### Computed mean nearest-neighbour distance and electron affinity of selected single layers

The data set contains 9 single layers. For each, the mean nearest-neighbour distance and electron affinity were calculated with PBEsol, using VASP.

```
crystal	mean nearest-neighbour distance (Å)	electron affinity (eV)
Hf2Pt2Se3S5	2.4733	4.77
Zr2Hf3S10	2.5307	5.29
GaIn3Te4	2.7186	4.13
ZrPtSe2S2	2.4541	5.00
ZrF2	2.2386	2.76
Pt4SnSe10	2.5106	4.44
CuTe2Cl	2.4013	4.15
ZrTi2SnS8	2.4368	5.84
WMo2Se6	2.5185	3.70
```

The electron affinity ranges from 2.76 eV for ZrF2 to 5.84 eV for ZrTi2SnS8. Within the present data, the electron affinity gives little indication of the mean nearest-neighbour distance.